This table collects calculated volume per atom and density for 12 crystals of two elements. The calculations used LDA and were carried out in VASP 6.6.1. The column for mean atomic mass is derived from the formula of each crystal and involves no calculation.

| crystal | structure | mean atomic mass (u) | volume per atom (Å³) | density (g/cm³) |
|---|---|---|---|---|
| InTe | I4/mcm | 121.2 | 29.4 | 6.86 |
| WBi | CsCl type | 196.4 | 19.3 | 16.91 |
| CdS | rock salt | 72.2 | 18.9 | 6.34 |
| AlCu3 | P6_3/mmc | 54.4 | 11.6 | 7.79 |
| PtS2 | I4_1/amd | 86.4 | 20.7 | 6.92 |
| YbRh2 | cubic Laves | 126.3 | 16.5 | 12.70 |
| Ta2Si | I4/mcm | 130.0 | 15.6 | 13.88 |
| SrTe | rock salt | 107.6 | 34.9 | 5.12 |
| ScCu | CsCl type | 54.3 | 15.9 | 5.66 |
| LiF | P4/mmm | 13.0 | 11.6 | 1.86 |
| PdSb | NiAs type | 114.1 | 19.7 | 9.60 |
| BaSr3 | Cu3Au type | 100.0 | 50.6 | 3.28 |

As a rule, the mean atomic mass rises as the density rises, although individual crystals deviate. The tendency does not hold for AlCu3 and SrTe. Although AlCu3 has a higher density (7.79 g/cm³ against 5.12 g/cm³), its mean atomic mass is lower (54.4 u against 107.6 u).

The lower density of SrTe compared with AlCu3 comes from looser packing, not lighter atoms. The volume per atom is 34.9 Å³ for SrTe and 11.6 Å³ for AlCu3, while the mean atomic mass of SrTe is the higher. At 16.91 g/cm³, the density of WBi is the highest in the set. The density of LiF, 1.86 g/cm³, is the lowest.